We calculate the outward shift of the neighbours, defect formation energy and maximum shift of a host atom of 16 silicon vacancies in crystals that contain silicon with PBE, using the unnamed code, and collect the results in the table below.

| crystal | crystal structure | defect | mean outward shift of neighbours (Å) | defect formation energy (eV) | max. shift of a host atom (Å) |
|---|---|---|---|---|---|
| Si2GeSnC2 | P3m1 | Si vacancy (next to 4 Ge), cell of 35 atoms | -0.40 | -1.04 | 0.423 |
| Si5GeSn2 | Cm | Si vacancy (site 3 of 3), cell of 31 atoms | -0.25 | 1.77 | 0.655 |
| ZrCo2Si2 | Fmmm | Si vacancy, −1% biaxial strain in the (110) plane, cell of 24 atoms | -0.15 | 3.37 | 0.216 |
| Si | Cmcm | Si vacancy (site 3 of 3), cell of 35 atoms | -0.13 | 3.38 | 0.493 |
| Sr3CaSi8 | R32 | Si vacancy (site 2 of 2), cell of 23 atoms | -0.07 | 0.97 | 0.380 |
| Ni2Si | antifluorite | Si vacancy, cell of 23 atoms | -0.06 | 1.43 | 0.062 |
| Ni2SiGe | Pmm2 | Si vacancy, cell of 31 atoms | -0.04 | 1.82 | 0.152 |
| GdScSi2 | Amm2 | Si vacancy (site 1 of 2), cell of 27 atoms | -0.04 | 2.27 | 0.161 |
| Ni2Pd2Si3Ge | Pm | Si vacancy (site 3 of 3), cell of 31 atoms | 0.01 | 1.08 | 0.213 |
| Ni4Si3Ge | Pm | Si vacancy (next to 6 Ni and 2 Si), cell of 31 atoms | 0.03 | 1.92 | 0.134 |
| Ti4NiPt3Si8 | Pm | Si vacancy (next to 4 Pt and 2 Ti), cell of 31 atoms | 0.03 | 1.25 | 0.395 |
| MoSi3C4 | Cm | Si vacancy (site 3 of 6), cell of 31 atoms | 0.17 | 5.05 | 0.327 |
| Cs3La3Si2I4 | Cc | Si vacancy (site 1 of 2), cell of 23 atoms | 0.20 | 2.10 | 0.553 |
| TaSi5C6 | P3m1 | Si vacancy (site 2 of 5), cell of 47 atoms | 0.22 | 5.38 | 0.232 |
| V2Si3C5 | P3m1 | Si vacancy (site 2 of 3), cell of 39 atoms | 0.25 | 5.75 | 0.269 |
| ZrHf2Si4SnO16 | Immm | Si vacancy (site 2 of 2), cell of 23 atoms | 0.30 | 11.85 | 0.633 |

The maximum shift of a host atom is largest for the Si vacancy in Si5GeSn2, at 0.655 Å, and smallest for the Si vacancy in Ni2Si, at 0.062 Å. Comparing the maximum shift of a host atom with the defect formation energy, we see no consistent pattern. Grouping the 3 crystals that contain tin gives a mean maximum shift of a host atom of 0.570 Å. Outside this group the mean is 0.276 Å.

The defect energies refer to neutral defects, with atoms exchanged with the pure elements.